Values: bulk modulus, elastic constant C33 and mean nearest-neighbour distance of 10 crystals that contain rhodium, obtained from PET-OMat-S calculations run in UPET.

| crystal | structure | bulk modulus (GPa) | C33 (GPa) | mean nearest-neighbour distance (Å) |
|---|---|---|---|---|
| Al3Rh | R-3m | 104.44 | 235.08 | 2.623 |
| Al5PtRh4 | P4/m | 187.24 | 225.90 | 2.609 |
| Mg2MnNi4RhC2 | I4/mmm | 169.14 | 387.53 | 2.075 |
| CoRh | P-3m1 | 214.98 | 402.97 | 2.513 |
| Al2RhRu | P4/mmm | 194.68 | 326.98 | 2.597 |
| Al3Rh | P-6m2 | 103.08 | 210.92 | 2.613 |
| CaRh2O6 | P-31m | 90.11 | 84.12 | 2.006 |
| AlRhRuW | P4mm | 237.61 | 324.22 | 2.616 |
| Al3NiRhIr | P4mm | 190.06 | 237.46 | 2.556 |
| Cu2AgRh | P3m1 | 144.76 | 230.42 | 2.602 |

The mean nearest-neighbour distance does not follow the elastic constant C33 in any clear way here. Al3Rh (R-3m) has the largest mean nearest-neighbour distance in the table, 2.623 Å, and CaRh2O6 the smallest, 2.006 Å.

Whether every crystal here can be made is not shown by such calculations, and some exist only on paper.